# Density, minimum direct gap and volume per atom of crystals that contain zirconium

The table below lists the density, minimum direct gap and volume per atom of 13 crystals that contain zirconium, as calculated with r2SCAN+SOC in the unnamed code.

| crystal | density (g/cm³) | minimum direct gap (eV) | volume per atom (Å³) |
|---|---|---|---|
| ZrO2 (I4/m) | 4.73 | 4.8 | 14.4 |
| ZrSF2 (P4/mmm) | 3.15 | 1.6 | 21.3 |
| Sr2ZrSnO6 (Fm-3m) | 5.79 | 5.0 | 13.8 |
| ZrCdSeC (P3m1) | 5.35 | 1.3 | 22.9 |
| ZrHf3O8 (P-4m2) | 9.38 | 5.0 | 11.1 |
| ZrO2 (Pbca) | 5.11 | 4.4 | 13.3 |
| ZrHfO4 (I4_1/a) | 8.25 | 4.9 | 11.2 |
| ZrO2 (P4_2/nmc) | 6.04 | 4.7 | 11.3 |
| ZrZnSeC (P3m1) | 5.23 | 0.9 | 19.6 |
| ZrSi2O6 (C222) | 2.64 | 5.8 | 17.0 |
| CaZrSeC (P3m1) | 3.51 | 1.2 | 26.3 |
| Ba2ZrTiO6 (P4/mmm) | 6.14 | 2.8 | 13.8 |
| Zr3HfO8 (P4/mmm) | 7.34 | 3.9 | 10.9 |

On the whole, the crystals with the higher density are those with the smaller volume per atom. Compare ZrCdSeC with ZrO2 (I4/m). The density is higher for ZrCdSeC (5.35 g/cm³, against 4.73 g/cm³), while the volume per atom of ZrCdSeC is larger (22.9 Å³, against 14.4 Å³).

ZrCdSeC takes up more volume per atom than ZrO2 (I4/m), yet it is denser. The reason is that its atoms are heavier on average, at 74 u against 41 u. Another case that does not follow the tendency concerns CaZrSeC and ZrSi2O6. CaZrSeC has the higher density of the two (3.51 g/cm³ compared with 2.64 g/cm³), whereas its volume per atom is larger, at 26.3 Å³ compared with 17.0 Å³ for ZrSi2O6. That CaZrSeC is denser than ZrSi2O6, even with a larger volume per atom, follows from its heavier atoms: the mean atomic mass is 56 u for CaZrSeC and 27 u for ZrSi2O6. The density ranges from 2.64 g/cm³ for ZrSi2O6 to 9.38 g/cm³ for ZrHf3O8. For the 3 crystals that contain hafnium, the density averages 8.32 g/cm³, against 4.77 g/cm³ for the other crystals.